**Computed density of states near the Fermi level and change in volume per atom for point defects in crystals that contain nitrogen**

Listed are 6 point defects in crystals that contain nitrogen with their density of states near the Fermi level and change in volume per atom, each calculated with PBEsol in VASP 6.6.1.

| crystal | crystal structure | defect | DOS within 0.4 eV of the Fermi level (states/eV per atom) | change in volume (%) |
|---|---|---|---|---|
| Al3InAsN3 | P3m1 | Sn-doped, +3% biaxial strain in the (0001) plane, cell of 32 atoms | 0.1 | 0.4 |
| TiTaWN3 | P3m1 | O-doped, cell of 24 atoms | 0.3 | 0.4 |
| MoN | P6_3mc | 12.5% W | 0.4 | 0.2 |
| HfNb5N6 | P-6m2 | 5.56% O | 0.3 | 0.1 |
| TiMoN | P3m1 | O-doped, cell of 27 atoms | 0.5 | 0.1 |
| Ti2InN | P6_3/mmc | 25% Zn | 0.5 | -2.2 |

Where the density of states near the Fermi level is higher, the change in volume per atom is mostly smaller. A counterexample is MoN with 12.5% W, whose density of states near the Fermi level of 0.4 states/eV per atom is higher than the 0.3 states/eV per atom of HfNb5N6 with 5.56% O, while its change in volume per atom, 0.2 %, is larger than the 0.1 % found for HfNb5N6 with 5.56% O.